Table of maximum shift of a host atom and defect formation energy for point defects in crystals that contain phosphorus

Listed below are 10 point defects in crystals that contain phosphorus with their maximum shift of a host atom and defect formation energy, calculated in VASP at the PBEsol level.

\begin{tabular}{lrrrr}
\hline
crystal & crystal structure & defect & max. shift of a host atom (Å) & defect formation energy (eV) \\
\hline
Al6SbAsP4 & Cm & P vacancy (site 4 of 4), cell of 35 atoms & 0.60 & 4.082 \\
Ga2In2As3P & R3m & H interstitial, cell of 33 atoms & 0.56 & 1.359 \\
Ga2PN & R3m & P vacancy, cell of 27 atoms & 0.39 & 0.944 \\
Ga3InAsP3 & P3m1 & P vacancy (next to 1 Ga and 3 In), cell of 31 atoms & 0.34 & 2.055 \\
In3SbP2 & P3m1 & P-on-In antisite (next to 4 P), cell of 24 atoms & 0.32 & 1.992 \\
Al4AsP3 & P-43m & Al-on-P antisite, cell of 32 atoms & 0.22 & 4.209 \\
AlGaAsP & Pmm2 & As-on-Al antisite (site 3 of 3), cell of 24 atoms & 0.13 & 2.475 \\
NiMoP2 & P6\_3/mmc & Ni-on-Mo antisite, cell of 32 atoms & 0.07 & 2.257 \\
AlPt5P & P4/mmm & Al-on-P antisite, cell of 28 atoms & 0.04 & -0.289 \\
TaNb3P4 & C2 & P vacancy (site 3 of 3), cell of 31 atoms & 0.04 & 4.577 \\
\hline
\end{tabular}

No consistent trend connects the defect formation energy with the maximum shift of a host atom here. The defect formation energy is highest for the P vacancy in TaNb3P4, at 4.577 eV, and lowest for the Al-on-P antisite in AlPt5P, at −0.289 eV.

Only neutral defects are considered. Atoms removed or added are exchanged with the pure elements.